Listed here are 8 crystals of space group Cm together with their density, volume per atom and band gap, each obtained from an MS2 calculation in VASP.

\begin{tabular}{lrrr}
\hline
crystal & density (g/cm³) & volume per atom (Å³) & band gap (eV) \\
\hline
Mg5PbSe3S3 & 3.530 & 25.94 & 2.41 \\
Sc3AlGaN5 & 4.785 & 10.47 & 1.15 \\
Cd4TeSeS2 & 5.277 & 28.34 & 0.78 \\
Ga3SbAsP & 5.153 & 23.46 & 0.77 \\
YSc3AlN5 & 4.621 & 11.53 & 0.55 \\
AlGa5P2N4 & 4.997 & 13.67 & 0.15 \\
In3PN2 & 6.002 & 18.60 & 0.00 \\
In2SbAs & 5.639 & 31.39 & 0.00 \\
\hline
\end{tabular}

Taking only the 3 crystals that contain phosphorus, the band gap averages 0.31 eV, whereas the others average 0.98 eV. As a rule, though with exceptions, a crystal whose density is higher has a smaller band gap. Compare Cd4TeSeS2 with YSc3AlN5. The former has the higher density, 5.277 g/cm³ against 4.621 g/cm³, but its band gap is larger, 0.78 eV against 0.55 eV.